The effective electron mass and effective hole mass of 16 crystals of four elements follow, all computed in VASP 6.6.1 with PBEsol.

| crystal | electron mass (mₑ) | hole mass (mₑ) |
|---|---|---|
| Ba2GeSnF12 (C2/m) | 0.677 | 3.21 |
| BaCdC2O6 (R-3m) | 0.644 | 1.91 |
| GaAsP2Se6 (P2_1) | 0.623 | 0.66 |
| HfTi2SiC4 (P3m1) | 0.607 | 1.14 |
| Li2La2Ti3O10 (I4/mmm) | 0.582 | 1.45 |
| ZrHf3Ni4Sn4 (P-43m) | 0.507 | 0.57 |
| Al3B3PN5 (Cm) | 0.481 | 0.54 |
| K8SiSn3O12 (Pm) | 0.438 | 3.26 |
| Mg2CdHg3O6 (C2/m) | 0.415 | 1.61 |
| Ta2Sn2Pb4O13 (Imm2) | 0.332 | 1.24 |
| Al4SbAs2P (R3m) | 0.325 | 0.26 |
| AlGa4In2P7 (Imm2) | 0.283 | 0.24 |
| Mg5TeSeS3 (R3m) | 0.220 | 0.45 |
| MgCdSeS (I2_12_12_1) | 0.171 | 0.44 |
| ZnCu2SiSe4 (I-42m) | 0.070 | 0.18 |
| MgGeSbAs (I2_12_12_1) | 0.047 | 0.09 |

Across the table, effective hole masses and effective electron masses mostly rise together. Compare K8SiSn3O12 with GaAsP2Se6: the effective hole mass of K8SiSn3O12 is larger at 3.26 mₑ (against 0.66 mₑ), but its effective electron mass of 0.438 mₑ is smaller than the 0.623 mₑ of GaAsP2Se6. The effective electron mass ranges from 0.047 mₑ for MgGeSbAs to 0.677 mₑ for Ba2GeSnF12.